# Computed mean nearest-neighbour distance, maximum atomic spin moment and formation energy for crystals that contain rhenium

The table lists 7 crystals that contain rhenium with their mean nearest-neighbour distance, maximum atomic spin moment and formation energy. All values come from rVV10 calculations run in VASP.

```
crystal    structure  mean nearest-neighbour distance (Å)  max. spin moment of an atom (μB)  formation energy (eV/atom)
ReTe2      CdI2 type                               2.7539                             1.043                      0.3412
ReTe2           Pa-3                               2.7470                             0.666                      0.3000
TaReTeSe3       P3m1                               2.6324                             0.282                     −0.3191
ReSnSe2S2      P-3m1                               2.5971                             0.836                     −0.1916
ReMoSe4        P-6m2                               2.5704                             0.536                     −0.3006
Re2SeS3         P3m1                               2.4484                             0.312                     −0.2738
ReMoS4         P-6m2                               2.4333                             0.474                     −0.6516
```

In the table, ReTe2 (CdI2 type) has the highest formation energy. That value is 0.3412 eV/atom. At the other end sits ReMoS4, with −0.6516 eV/atom. Put the maximum atomic spin moment next to the formation energy. Where the maximum atomic spin moment is larger, the formation energy is mostly higher as well. Compare ReSnSe2S2 with ReTe2 (Pa-3). The maximum atomic spin moment is 0.836 μB for ReSnSe2S2 and 0.666 μB for ReTe2 (Pa-3). The formation energy is −0.1916 eV/atom for ReSnSe2S2 and 0.3000 eV/atom for ReTe2 (Pa-3). So here the trend breaks, since the formation energy of ReSnSe2S2 is lower. Group the crystals. The 3 that contain tellurium have a mean formation energy of 0.1074 eV/atom. The remaining ones have a mean of −0.3544 eV/atom.